### Calculated values of band gaps for crystals that contain silicon

Calculations with WC in GPAW gave the band gaps of 19 crystals that contain silicon, which are listed in the table. The geometries came from an earlier relaxation with PBEsol. The mean atomic mass column followed directly from each formula and was not calculated.

| crystal | structure | mean atomic mass (u) | band gap (eV) |
|---|---|---|---|
| Zn2SiGeN4 | Pc | 35.94 | 2.69 |
| Co4SiGe | Pmc2_1 | 56.07 | 0.00 |
| PtSi | P4/nmm | 111.58 | 0.00 |
| Ge2SiN4 | P2_1/m | 32.77 | 2.90 |
| HfSiC2 | R3m | 57.65 | 1.19 |
| Si2Sn | I-4m2 | 58.29 | 0.18 |
| Si2GeN4 | P2_1/m | 26.40 | 3.63 |
| Si2SnCO8 | Imm2 | 26.24 | 2.25 |
| SiC | zinc blende | 20.05 | 1.31 |
| Si4GeC3 | Amm2 | 27.63 | 0.00 |
| Ti5Ni3Si8 | Pm | 40.01 | 0.00 |
| SiO2 | Ima2 | 20.03 | 5.80 |
| Si3SnSe8 | P-4 | 69.56 | 1.57 |
| PdPt3Si4 | Pm | 100.50 | 0.00 |
| Si14GeSn | R3 | 36.53 | 0.00 |
| V6NiSi | Pm-3 | 49.05 | 0.00 |
| Hf2Si2PI | P4mm | 95.17 | 0.00 |
| Si3SnO8 | R3m | 27.58 | 3.25 |
| Si3N4 | P6_3/m | 20.04 | 4.20 |

- In general, the mean atomic mass was lower where the band gap was larger.
- Si3SnSe8 (band gap 1.57 eV, mean atomic mass 69.56 u) and Si4GeC3 (band gap 0.00 eV, mean atomic mass 27.63 u) did not fit: the crystal with the larger band gap had the higher mean atomic mass.
- The comparison of Si2Sn with Si14GeSn also went against the tendency: with the larger band gap of the two (0.18 eV against 0.00 eV), Si2Sn still had the higher mean atomic mass (58.29 u against 36.53 u).
- For the 3 entries that contain oxygen, the mean band gap came to 3.77 eV. For the others it came to 1.10 eV.

With WC, calculated band gaps typically fall below measured values.